For 18 crystals that contain calcium, the table gives band gap, longitudinal speed of sound and Poisson's ratio. The values come from PBEsol calculations run in the unnamed plane-wave code.

```
crystal	structure	band gap (eV)	longitudinal speed of sound (km/s)	Poisson's ratio
Ba2CaTi3O9	Cmmm	1.81	7.6	0.2607
BaSr3CaO5	Cm	2.50	5.6	0.2575
Ca3ZrHf2N6	C2/m	0.37	7.2	0.1943
CaMgAlAgS4	I-4	2.15	5.0	0.4038
Ca2Mg4Te5S	C2/m	1.06	4.4	0.2533
CaMg5N4	C2	1.09	8.2	0.2498
SrCaHf2O6	Fm-3m	3.68	6.6	0.2586
CaMnF6	Fm-3m	2.39	6.0	0.3251
Ca2Ni2O5	P4/mmm	0.00	6.8	0.3657
CaB6	Pm-3m	0.00	10.3	0.2677
SrCa7	P-6m2	0.00	4.1	0.2621
Ca2PtO4	Pbam	0.99	5.6	0.2997
SrCaCu2P2	P-3m1	0.00	5.6	0.2235
CaLi	CsCl type	0.00	4.8	0.2751
Ca2GaOsO6	Fm-3m	0.00	6.7	0.3021
Ca3VSe4	Pm-3m	0.61	5.0	0.2312
Ca2TiFeO6	P4/mmm	0.00	8.6	0.2594
CaLi2	P6_3/mmc	0.00	5.0	0.2786
```

Of all entries, CaB6 has the highest longitudinal speed of sound (10.3 km/s) and SrCa7 the lowest (4.1 km/s). Across these crystals, knowing the longitudinal speed of sound says little about the Poisson's ratio. PBEsol usually gives band gaps smaller than those measured.